**Computed maximum atomic spin moment and density of states near the Fermi level in point defects in crystals that contain aluminium**

I ran HSE06 calculations in the unnamed plane-wave code for 7 point defects in crystals that contain aluminium, and the table gives the resulting maximum atomic spin moment and density of states near the Fermi level. I used structures that had been relaxed beforehand with r2SCAN.

| crystal | crystal structure | defect | max. spin moment of an atom (μB) | DOS within 0.4 eV of the Fermi level (states/eV per atom) |
|---|---|---|---|---|
| TiAlCu2 | Heusler | V-doped, cell of 32 atoms | 2.429 | 0.28 |
| NbAlCo2 | Heusler | Co-on-Nb antisite, cell of 32 atoms | 2.340 | 0.25 |
| Al6Co3NiRu2 | Pmmm | C interstitial, cell of 25 atoms | 1.129 | 0.21 |
| Al2NiO4 | spinel | Zn-doped, cell of 56 atoms | 1.907 | 0.05 |
| Sr2AlMoO6 | Fm-3m | Al-on-Mo antisite, cell of 40 atoms | 0.230 | 0.11 |
| TaAlCo2 | Heusler | far pair of Ir dopants, cell of 32 atoms | 1.501 | 0.13 |
| Mn3Al10 | P6_3/mmc | middle pair of Ga dopants, cell of 26 atoms | 3.002 | 0.32 |

There was a general tendency for a higher density of states near the Fermi level to go with a larger maximum atomic spin moment. The C interstitial in Al6Co3NiRu2 and Zn-doped Al2NiO4 did not fit this. The density of states near the Fermi level of the C interstitial in Al6Co3NiRu2 was higher (0.21 states/eV per atom against 0.05 states/eV per atom), but its maximum atomic spin moment was smaller, 1.129 μB against 1.907 μB.